## The defect formation energy and maximum gap near the Fermi level of point defects in crystals that contain molybdenum, calculated

This table holds defect formation energy and maximum gap near the Fermi level of 9 point defects in crystals that contain molybdenum, all worked out by calculation in VASP 6.6.1 with r2SCAN+D3(BJ).

| crystal | crystal structure | defect | defect formation energy (eV) | max. gap near the Fermi level (eV) |
|---|---|---|---|---|
| WMoS4 | P-6m2 | S-on-Mo antisite, cell of 24 atoms | 6.4 | 0.4 |
| W3MoS8 | Pmm2 | S-on-W antisite (site 1 of 3), cell of 24 atoms | 6.2 | 0.5 |
| W3MoSe5S3 | P3m1 | S vacancy (site 3 of 3), cell of 35 atoms | 3.8 | 0.2 |
| WMo3Se2S6 | Pmm2 | S vacancy (next to 1 Mo and 2 W), cell of 23 atoms | 3.6 | 0.3 |
| W2Mo2Se3S5 | P3m1 | S vacancy (site 4 of 5), cell of 35 atoms | 3.6 | 0.4 |
| WMo3S8 | Imm2 | S vacancy (site 2 of 4), cell of 23 atoms | 3.4 | 0.3 |
| Mo2SeS3 | Pm | S vacancy (site 1 of 3), cell of 35 atoms | 3.4 | 0.6 |
| WMo3Se8 | P-6m2 | Se vacancy (site 4 of 4), cell of 47 atoms | 3.2 | 0.3 |
| Mo4TeSeS6 | Cm | Se-on-S antisite (site 4 of 6), cell of 24 atoms | 0.4 | 0.7 |

There is no clear relation between the maximum gap near the Fermi level and the defect formation energy in this table.

Only neutral defects are considered. Atoms added or removed are exchanged with the pure elements.